## Computed distance to the site's neighbours and maximum atomic spin moment for manganese-doped crystals

This entry collects 8 manganese-doped crystals. For each one I list the distance to the site's neighbours and maximum atomic spin moment, calculated in the unnamed plane-wave code at the rVV10 level.

```
crystal   crystal structure                      defect  mean distance to neighbours (Å)  max. spin moment of an atom (μB)
Sb2Te2Se               R-3m  Mn-doped, cell of 35 atoms                            2.781                             3.827
SiTe2             CdI2 type  Mn-doped, cell of 27 atoms                            2.691                             2.806
SnS2              CdI2 type  Mn-doped, cell of 27 atoms                            2.420                             2.881
HfS2              CdI2 type  Mn-doped, cell of 27 atoms                            2.421                             2.879
TiSe2             CdI2 type  Mn-doped, cell of 27 atoms                            2.523                             2.843
HgSe                 P3_221  Mn-doped, cell of 24 atoms                            2.530                             4.229
MoTe2              P6_3/mmc  Mn-doped, cell of 24 atoms                            2.676                             1.972
Sb2Te3                 R-3m  Mn-doped, cell of 35 atoms                            2.883                             3.902
```

In these crystals the maximum atomic spin moment and the distance to the site's neighbours look unrelated. Of all rows, Mn-doped Sb2Te3 shows the largest distance to the site's neighbours, at 2.883 Å. The smallest distance to the site's neighbours belongs to Mn-doped SnS2, at 2.420 Å.